**A table of lattice parameter a, lattice parameter b, density and maximum atomic spin moment for crystals of space group Imma**

The table lists the lattice parameter a, lattice parameter b, density and maximum atomic spin moment of 8 crystals of space group Imma. All values were calculated with PBE in GPAW.

\begin{tabular}{lrrrr}
\hline
crystal & a (Å) & b (Å) & density (g/cm³) & max. spin moment of an atom (μB) \\
\hline
NbVMn & 4.981 & 5.011 & 7.711 & 0.816 \\
LaMnFe & 5.217 & 5.415 & 7.825 & 2.530 \\
LaMnCo & 5.381 & 5.428 & 8.049 & 2.724 \\
LaMnCu & 5.448 & 5.480 & 7.417 & 3.037 \\
Mn2ZnO4 & 5.864 & 5.972 & 5.208 & 4.072 \\
NaMnFeO4 & 5.958 & 6.140 & 4.088 & 3.851 \\
ScInFeS4 & 7.423 & 7.515 & 3.847 & 3.184 \\
AlCo & 5.155 & 7.658 & 5.870 & 0.104 \\
\hline
\end{tabular}

For maximum atomic spin moment, Mn2ZnO4 stands at the top with 4.072 μB. AlCo stands at the bottom with 0.104 μB. Maximum atomic spin moment and lattice parameter a mostly rise together. A larger maximum atomic spin moment usually comes with a larger lattice parameter a. Mn2ZnO4 and ScInFeS4 go against this trend. The maximum atomic spin moment of Mn2ZnO4 is larger (4.072 μB against 3.184 μB). Yet its lattice parameter a is smaller: 5.864 Å against 7.423 Å.